**Calculated values of ionisation energy, electron affinity and band gap across films with (110) faces**

The table below lists the calculated ionisation energy, electron affinity and band gap of 8 films with (110) faces. All values were obtained with HSE06 in VASP. All structures had previously been relaxed with PBE, a different method from the one used for the properties.

| crystal | crystal structure | film | ionisation energy (eV) | electron affinity (eV) | band gap (eV) |
|---|---|---|---|---|---|
| In2SbAs(110) | – | 9 Å, As at the surface | 5.10 | 4.000 | 1.102 |
| Na6HgPb2O6(110) | – | 7 Å, Pb at the surface | 5.14 | 2.797 | 2.345 |
| YScN2(110) | P4/mmm | 7.1 Å | 3.71 | 2.551 | 1.158 |
| GeSnO4(110) | I4_1md | 4.7 Å | 9.41 | 5.894 | 3.514 |
| AgCl(110) | rock salt | 11.9 Å | 6.74 | 4.179 | 2.559 |
| HgCdSe2(110) | Pmn2_1 | 11.4 Å | 6.03 | 4.542 | 1.492 |
| MgTe(110) | zinc blende | 16.1 Å | 6.38 | 3.169 | 3.212 |
| LiInTe2(110) | I-42d | 6.9 Å | 6.03 | 3.599 | 2.430 |

The band gap ranges from 1.102 eV for In2SbAs(110) up to 3.514 eV for GeSnO4(110). In general, the band gap is larger where the ionisation energy is higher, although the trend is not strict. Compare In2SbAs(110) with YScN2(110). The ionisation energy is higher for In2SbAs(110) (5.10 eV against 3.71 eV), but the band gap of In2SbAs(110) is smaller (1.102 eV against 1.158 eV). The ionisation energy of In2SbAs(110) (5.10 eV) is close to that of Na6HgPb2O6(110) (5.14 eV), whereas their band gap is clearly different (1.102 eV and 2.345 eV).